### Crystals of space group P-31m: lattice parameter a and c-axis phonon-limited resistivity at 300 K

The calculations used PBEsol as implemented in the unnamed code. They were carried out for 13 crystals of space group P-31m. The table gives the resulting lattice parameter a and c-axis phonon-limited resistivity at 300 K.

| crystal | a (Å) | c-axis phonon-limited resistivity at 300 K (μΩ cm) |
|---|---|---|
| Nb2C | 5.3869 | 29 |
| Ti6O | 5.0524 | 37 |
| Ta2C | 5.3726 | 23 |
| V6CN2 | 4.8871 | 26 |
| Mo2C | 5.1834 | 43 |
| Y6O | 6.1762 | 46 |
| Sc6O | 5.6317 | 30 |
| Nb2N | 5.2627 | 22 |
| W2C | 5.2013 | 38 |
| Ti2N | 5.1195 | 82 |
| Ta6CN2 | 5.2966 | 18 |
| Nb6CN2 | 5.3029 | 22 |
| Ta2N | 5.2610 | 18 |

In the series V6CN2 26 μΩ cm, Nb6CN2 22 μΩ cm, Ta6CN2 18 μΩ cm, one element moves down its group. The c-axis phonon-limited resistivity at 300 K falls at each step. A crystal's lattice parameter a gives no clear hint of its c-axis phonon-limited resistivity at 300 K in this set. Taken together, the 3 crystals that contain tantalum average 20 μΩ cm in c-axis phonon-limited resistivity at 300 K. The remaining crystals average 38 μΩ cm.